Comparing crystals of three elements by density and volume per atom

Below you will find 7 crystals of three elements. Their density and volume per atom were calculated with PBE, and the unnamed code was the program used. Unlike the other columns, the mean atomic mass comes from the formula alone, not from the calculations.

| crystal | density (g/cm³) | volume per atom (Å³) | mean atomic mass (u) |
|---|---|---|---|
| CaMg3S4 (I4/mmm) | 2.6 | 19.36 | 30.15 |
| ZrTi3O8 (Cmmm) | 4.5 | 11.24 | 30.23 |
| LiHfO2 (P4/mmm) | 8.7 | 10.32 | 54.36 |
| Be3CdSe4 (P-42m) | 3.8 | 24.73 | 56.92 |
| K3RuW (P4/mmm) | 3.3 | 40.27 | 80.44 |
| CdTeSe4 (P6/mmm) | 6.5 | 23.83 | 92.65 |
| In3Sb2As (I4mm) | 5.5 | 33.47 | 110.48 |

One trend stands out: when the mean atomic mass is higher, the volume per atom is in most cases larger too. Not every pair follows it. Compare LiHfO2 and CaMg3S4: the mean atomic mass of LiHfO2 is 54.36 u, that of CaMg3S4 is 30.15 u, but for the volume per atom we find 10.32 Å³ for LiHfO2 and 19.36 Å³ for CaMg3S4, so the volume per atom of LiHfO2 is smaller. Among these crystals, K3RuW has the largest volume per atom (40.27 Å³). The smallest value, 10.32 Å³, is found for LiHfO2.